Here we compare 7 point defects in crystals that contain iron by their change in volume per atom, density of states near the Fermi level and maximum atomic spin moment. Every value comes from a PBEsol calculation in the unnamed plane-wave code.

```
crystal  crystal structure                      defect  change in volume (%)  DOS within 0.4 eV of the Fermi level (states/eV per atom)  max. spin moment of an atom (μB)
FePd3           Cu3Au type  Mn-doped, cell of 32 atoms                 0.267                                                       0.96                              3.89
FeNi6Pt              Fm-3m  Cu-doped, cell of 32 atoms                −0.107                                                       1.16                              2.96
Fe2CoPd             P4/mmm  Al-doped, cell of 32 atoms                 0.307                                                       0.81                              2.80
FeNi                P4/mmm  Pt-doped, cell of 32 atoms                 1.561                                                       0.81                              2.63
Fe                     bcc  Mn-doped, cell of 32 atoms                −0.009                                                       0.95                              2.29
MnAlFe2            Heusler  Zn-doped, cell of 32 atoms                 1.171                                                       0.89                              2.13
FeSb2               I4/mcm  Zn-doped, cell of 24 atoms                 3.864                                                       0.81                              1.75
```

Sort the crystals by density of states near the Fermi level, and their changes in volume per atom mostly run the other way. The trend does not hold for Mn-doped FePd3 and Mn-doped Fe. The density of states near the Fermi level of Mn-doped FePd3 (0.96 states/eV per atom) exceeds that of Mn-doped Fe (0.95 states/eV per atom), while the change in volume per atom of Mn-doped FePd3 (0.267 %) is larger than the −0.009 % of Mn-doped Fe.